Crystals of space group R3m that contain nitrogen: formation energy and band gap

Calculated formation energy and band gap for 6 crystals of space group R3m that contain nitrogen follow. Method: LDA, program: CP2K 2026.2.

| crystal | formation energy (eV/atom) | band gap (eV) |
|---|---|---|
| MgSiN2 | -1.1189 | 1.66 |
| AlBPN | -0.9674 | 0.69 |
| MgGeN2 | -0.6573 | 0.39 |
| In5As4N | -0.0635 | 0.00 |
| MgSnN2 | -0.4732 | 0.00 |
| Ga4InSbN4 | -0.3623 | 0.00 |

Replacing one element by the next heavier one in its group lowers band gap each time: MgSiN2 1.66 eV, MgGeN2 0.39 eV, MgSnN2 0.00 eV. In most pairs of crystals, the one with the larger band gap has the lower formation energy.